### Results for films that contain indium: electron affinity, minimum direct gap and mean nearest-neighbour distance

Here I collect 11 films that contain indium together with their electron affinity, minimum direct gap and mean nearest-neighbour distance. All values come from my own PBE calculations in VASP.

```
crystal	crystal structure	film	electron affinity (eV)	minimum direct gap (eV)	mean nearest-neighbour distance (Å)
Sc2InN3(110)	I4/mmm	6.9 Å	2.970	1.1	2.2209
GaIn4As3P2(100)	Imm2	4.2 Å	3.861	1.3	2.5224
In4SeS5(100)	C2	14.6 Å	5.441	0.5	2.5718
GaIn2AsP2(010)	Imm2	4.2 Å	3.869	1.2	2.4569
Al2Ga2InAs5(11-20)	R3m	6.2 Å	4.739	0.6	2.4910
InAuAsCl(100)	Pmn2_1	4.1 Å	4.588	1.1	2.5165
AlIn2As3(010)	Cc	12.8 Å	4.172	0.8	2.5356
InAlN2(11-20)	–	7 Å, Al at the surface	4.396	1.1	1.9100
Al5Ga3In2N10(11-20)	–	8 Å, In at the surface	3.920	1.3	1.8948
GaInP2(11-20)	R3m	4.1 Å	3.618	2.0	2.3687
AlIn2P3(11-20)	P3m1	8.2 Å	3.939	1.6	2.4510
```

If I compare two crystals from the table, the one with the larger minimum direct gap more often than not has the smaller electron affinity. Compare AlIn2P3(11-20) and Sc2InN3(110). The minimum direct gap is 1.6 eV for AlIn2P3(11-20) and 1.1 eV for Sc2InN3(110), the electron affinity 3.939 eV and 2.970 eV. Here the crystal with the larger minimum direct gap has the larger electron affinity, contrary to the trend.

The 4 crystals that contain phosphorus have a mean minimum direct gap of 1.5 eV, the others one of 0.9 eV. At one end of the range in minimum direct gap stands GaInP2(11-20) with 2.0 eV, at the other In4SeS5(100) with 0.5 eV.